### A table of Debye temperature, elastic constant C12 and elastic constant C44 for crystals of space group I4/mmm

I calculated the Debye temperature, elastic constant C12 and elastic constant C44 of 13 crystals of space group I4/mmm with MACE-MPA-0+D3(BJ). The program used was MACE. The results are collected in the table.

\begin{tabular}{lrrr}
\hline
crystal & elastic Debye temperature (K) & C12 (GPa) & C44 (GPa) \\
\hline
C & 1862 & 161 & 398.6 \\
Sc2Al2InN5 & 780 & 90 & 141.4 \\
BaLi2Ta2O7 & 442 & 149 & 82.2 \\
Sr2SiO4 & 585 & 94 & 78.6 \\
La2ZnO4 & 407 & 73 & 47.6 \\
Mg3Zn2Se5 & 364 & 47 & 41.1 \\
Ba3Lu2O6 & 277 & 110 & 34.0 \\
Sr2Ca2As2O & 327 & 20 & 29.2 \\
Ge & 253 & 54 & 23.4 \\
Sr4Sb2O & 260 & 22 & 22.9 \\
LiAuO & 259 & 79 & 16.8 \\
Na4BrCl3 & 287 & 8 & 12.1 \\
Li2PtH4 & 275 & -2 & 9.3 \\
\hline
\end{tabular}

When the elastic constant C44 is higher, the elastic constant C12 is usually higher too. One exception can be seen when Mg3Zn2Se5 is compared with LiAuO. Mg3Zn2Se5 has the higher elastic constant C44, 41.1 GPa against 16.8 GPa. But its elastic constant C12 is lower, 47 GPa against 79 GPa. Sc2Al2InN5 and Ba3Lu2O6 are another exception. Sc2Al2InN5 has the higher elastic constant C44, with 141.4 GPa against 34.0 GPa. Still, its elastic constant C12 of 90 GPa is lower than the 110 GPa of Ba3Lu2O6. The highest elastic constant C12 in the table belongs to C (161 GPa). The lowest elastic constant C12 belongs to Li2PtH4 (-2 GPa).